**Calculated ionisation energy, band gap and surface energy for films that contain sulfur**

For 7 films that contain sulfur, the ionisation energy, band gap and surface energy were calculated with PBE using VASP, and the table gives the results.

| crystal | crystal structure | film | ionisation energy (eV) | band gap (eV) | surface energy (J/m²) |
|---|---|---|---|---|---|
| Zn3CdSe2S2(11-20) | P3m1 | 4.0 Å | 6.00 | 2.5 | 0.19 |
| ZnHgSeS(11-20) | P3m1 | 4.1 Å | 5.98 | 2.0 | 0.14 |
| Cd2SeS(11-20) | R3m | 8.6 Å | 5.87 | 1.5 | 0.28 |
| CuBS2(110) | I-42d | 5.3 Å | 5.56 | 1.2 | 0.24 |
| PtS(101) | P4_2/mmc | 15.3 Å | 5.45 | 0.4 | 0.75 |
| Ag4GeCS6(010) | Cm | 5.9 Å | 5.43 | 0.8 | 0.09 |
| Rb2S3(100) | Cmc2_1 | 15.1 Å | 4.43 | 1.4 | 0.19 |

In most pairs, the crystal with the larger band gap also has the higher ionisation energy. Rb2S3(100) and PtS(101) run against this tendency: Rb2S3(100) has the larger band gap (1.4 eV against 0.4 eV), yet its ionisation energy is lower, 4.43 eV against 5.45 eV. Zn3CdSe2S2(11-20) has the largest band gap, 2.5 eV, while PtS(101) has the smallest, 0.4 eV. A mean band gap of 2.0 eV holds for the 3 crystals that contain selenium. The remaining ones average 0.9 eV.